## Computed Fermi velocity and density of states near the Fermi level for crystals of space group R-3m that contain indium

For 9 crystals of space group R-3m that contain indium, the Fermi velocity and density of states near the Fermi level given below were calculated with r2SCAN in GPAW.

| crystal | mean Fermi velocity (×10⁵ m/s) | DOS within 0.2 eV of the Fermi level (states/eV per atom) |
|---|---|---|
| In | 16.469 | 0.367 |
| InCu | 12.504 | 0.348 |
| LiIn | 9.821 | 0.426 |
| GaInBi2 | 9.651 | 0.574 |
| GaInSb2 | 8.950 | 0.565 |
| In2TeSe | 7.860 | 0.482 |
| GaInAs2 | 7.747 | 0.538 |
| In2AsP | 6.882 | 0.498 |
| In2TeO | 5.276 | 0.286 |

No crystal in the table exceeds GaInBi2 in density of states near the Fermi level, at 0.574 states/eV per atom, and none falls below In2TeO, at 0.286 states/eV per atom. The Fermi velocity and the density of states near the Fermi level show no clear relation in this table.

Of the crystals listed, 3 contain gallium. Their density of states near the Fermi level averages 0.559 states/eV per atom, that of the others 0.401 states/eV per atom. The Fermi velocity is 9.821 ×10⁵ m/s for LiIn and 9.651 ×10⁵ m/s for GaInBi2, nearly equal, whereas the density of states near the Fermi level is clearly different at 0.426 states/eV per atom and 0.574 states/eV per atom respectively. Moving down the group gives a steady rise in density of states near the Fermi level: GaInAs2 0.538 states/eV per atom, GaInSb2 0.565 states/eV per atom, GaInBi2 0.574 states/eV per atom.